This entry collects minimum direct gap and bulk modulus of 17 crystals of two elements. We calculated everything with PBE+D3(BJ), using the unnamed code.

| crystal | structure | minimum direct gap (eV) | bulk modulus (GPa) |
|---|---|---|---|
| SeS2 | C2 | 1.551 | 18.45 |
| HgSe | P3_221 | 0.704 | 28.53 |
| InS | R3m | 0.725 | 29.77 |
| GaSe | P6_3/mmc | 0.862 | 30.80 |
| GaSe | R3m | 0.804 | 30.96 |
| GaS | R-3m | 1.486 | 34.33 |
| InS | C2/m | 1.414 | 36.53 |
| Bi2Te3 | R-3m | 0.262 | 37.70 |
| InP | R-3m | 0.634 | 58.01 |
| V2O5 | P-1 | 2.022 | 58.92 |
| V2O5 | Pmmn | 2.115 | 62.77 |
| NiO2 | P-3m1 | 1.086 | 66.32 |
| NiO2 | Fd-3m | 1.234 | 104.24 |
| In2O3 | Fdd2 | 0.571 | 132.97 |
| IrS2 | Pnma | 0.636 | 138.89 |
| RuSe2 | Pa-3 | 0.607 | 153.14 |
| BP | R-3m | 2.450 | 168.51 |

In this table, minimum direct gap and bulk modulus don't show any clear relation. If we group the 3 crystals that contain gallium on their own, their bulk modulus averages 32.03 GPa. The others average 78.20 GPa.